Computed mean nearest-neighbour distance and effective hole mass for crystals of space group Cmcm that contain nitrogen

Calculations with PBEsol in VASP were carried out for 6 crystals of space group Cmcm that contain nitrogen. The resulting mean nearest-neighbour distance and effective hole mass are summarized in the table.

```
crystal    mean nearest-neighbour distance (Å)  hole mass (mₑ)
Hf3N2O3                                 2.0760            0.91
Sc2InN3                                 2.1343            0.43
Ta3N5                                   1.9960            0.52
YSc2In2N5                               2.2658            0.36
Nb3N5                                   1.9827            0.55
YScInN3                                 2.2758            0.38
```

Crystals with a larger effective hole mass tend to have a smaller mean nearest-neighbour distance. The tendency does not hold for Hf3N2O3 and Ta3N5. With an effective hole mass of 0.91 mₑ, Hf3N2O3 exceeds Ta3N5 (0.52 mₑ), but its mean nearest-neighbour distance, 2.0760 Å, is larger than that of Ta3N5, 1.9960 Å. The mean nearest-neighbour distance is largest for YScInN3 (2.2758 Å) and smallest for Nb3N5 (1.9827 Å).